Calculated minimum optical phonon frequency and lattice parameter a of crystals with the cubic perovskite structure

The calculations covered 13 crystals with the cubic perovskite structure. They were done in GPAW 26.7.0 with PBEsol. The table records the minimum optical phonon frequency and lattice parameter a for each.

| crystal | min. optical phonon at Γ (cm⁻¹) | a (Å) |
|---|---|---|
| LiPbH3 | −364.01 | 3.740 |
| CsHgCl3 | 36.41 | 5.277 |
| SrGeS3 | −82.51 | 4.756 |
| CsGeCl3 | −78.18 | 5.198 |
| CsBaI3 | −29.31 | 6.643 |
| HfPbO3 | −119.69 | 4.125 |
| BaCuH3 | 57.44 | 3.869 |
| TlPbI3 | −40.46 | 6.164 |
| YAlO3 | −98.74 | 3.683 |
| SrSnO3 | 65.92 | 4.056 |
| CaHfO3 | −164.31 | 4.083 |
| KCuH3 | 192.82 | 3.666 |
| CsHfF3 | 67.74 | 4.398 |

The highest minimum optical phonon frequency belonged to KCuH3. It came to 192.82 cm⁻¹. The lowest belonged to LiPbH3, at −364.01 cm⁻¹. No clear pattern connected lattice parameter a with minimum optical phonon frequency among these crystals. By lattice parameter a, SrSnO3 and CaHfO3 were almost twins, with 4.056 Å and 4.083 Å. By minimum optical phonon frequency they were not, with 65.92 cm⁻¹ and −164.31 cm⁻¹. Among the crystals that contain lead, 3 in all, the minimum optical phonon frequency averaged −174.72 cm⁻¹. The remaining crystals averaged −3.27 cm⁻¹. The table listed imaginary frequencies as negative numbers. So each negative entry pointed to an instability. The structure was not stable in this form.